Calculations with WC in PySCF gave the band gaps shown here for 11 crystals that contain germanium. Structures: relaxed with PBEsol prior to the calculations reported here. The mean atomic mass is not a calculated result. It follows from the chemical formula.

```
crystal        structure  band gap (eV)  mean atomic mass (u)
GeO2              rutile          1.456                  34.9
ZrPtGe      half-Heusler          1.340                 119.6
HfPtGe      half-Heusler          1.277                 148.7
TiPtGe      half-Heusler          0.949                 105.2
ZrPdGe      half-Heusler          0.736                  90.1
CaGaGeH             P3m1          0.286                  45.9
GeSn3Te3Se           R3m          0.000                 111.3
Pd2Ge              P-62m          0.000                  95.2
GdRu2Ge2          I4/mmm          0.000                 100.9
GeSn3Se4             R3m          0.000                  93.1
CdAg2GeTe4          Fmm2          0.000                 113.9
```

Along the series TiPtGe 0.949 eV, ZrPtGe 1.340 eV, HfPtGe 1.277 eV, the band gap does not change monotonically down the group. The data give no consistent trend of band gap with mean atomic mass. Averaged over the 3 crystals that contain platinum, the band gap is 1.189 eV. Over the others it is 0.310 eV.